The longitudinal speed of sound, transverse speed of sound and density of crystals that contain zirconium

The following table holds results for 9 crystals that contain zirconium, namely their longitudinal speed of sound, transverse speed of sound and density. These were computed with PBEsol in VASP.

| crystal | structure | longitudinal speed of sound (km/s) | transverse speed of sound (km/s) | density (g/cm³) |
|---|---|---|---|---|
| Zr3HfN4 | Cmmm | 7.366 | 4.232 | 9.02 |
| ZrCo2 | cubic Laves | 6.168 | 3.314 | 8.84 |
| ZrNb2 | cubic Laves | 4.912 | 1.953 | 7.86 |
| ZrPd2Si2 | I4/mmm | 5.787 | 2.807 | 7.69 |
| ZrTaSi2 | R-3m | 5.375 | 2.764 | 7.67 |
| Zr2CN | Pmmm | 8.342 | 5.043 | 7.03 |
| ZrTiN | Pmn2_1 | 7.424 | 4.135 | 6.10 |
| MgZrN2 | R-3m | 8.309 | 4.995 | 5.27 |
| ZrSi2GeO8 | P-1 | 9.171 | 5.184 | 5.15 |

Across most of the table, the crystals with a higher longitudinal speed of sound are the ones with a lower density. ZrTaSi2 and Zr3HfN4 are one counterexample. The longitudinal speed of sound of Zr3HfN4 (7.366 km/s) is higher than that of ZrTaSi2 (5.375 km/s), but the density of Zr3HfN4 (9.02 g/cm³) is higher than that of ZrTaSi2 (7.67 g/cm³). The density ranges from 5.15 g/cm³ for ZrSi2GeO8 to 9.02 g/cm³ for Zr3HfN4. Although Zr3HfN4 and ZrTiN are close in longitudinal speed of sound (7.366 km/s and 7.424 km/s), their density is clearly not the same, at 9.02 g/cm³ for Zr3HfN4 and 6.10 g/cm³ for ZrTiN.